What follows is a table of formation energy and shear modulus for 10 crystals that contain niobium, computed with SevenNet at the SevenNet-0 level. Unlike the other columns, the mean atomic mass is not calculated in these runs. It is derived from the formula alone.

| crystal | structure | formation energy (eV/atom) | mean atomic mass (u) | shear modulus (GPa) |
|---|---|---|---|---|
| TaNb2P3 | P-3m1 | −0.86 | 77 | 19.8 |
| NbSeO | Cmmm | −1.53 | 63 | 45.7 |
| NbMnAlCo | F-43m | −0.39 | 58 | 57.4 |
| Ta2NbGe6 | C222 | −0.29 | 99 | 57.9 |
| Zr2TiNbSi4 | Pm | −0.83 | 54 | 61.3 |
| HfNb5N6 | C2/m | −1.16 | 61 | 113.1 |
| Ti4NbN5 | R-3m | −1.63 | 35 | 118.8 |
| Ta2NbC3 | Immm | −0.61 | 82 | 131.3 |
| TaNbC2 | Imma | −0.59 | 74 | 133.3 |
| TaNbC2 | Fd-3m | −0.59 | 74 | 133.6 |

The shear modulus ranges from 19.8 GPa for TaNb2P3 up to 133.6 GPa for TaNbC2 (Fd-3m). The formation energies do not follow the shear moduli in any clear way across this set. The mean shear modulus is 132.7 GPa among the 3 crystals that contain carbon and 67.7 GPa among the rest.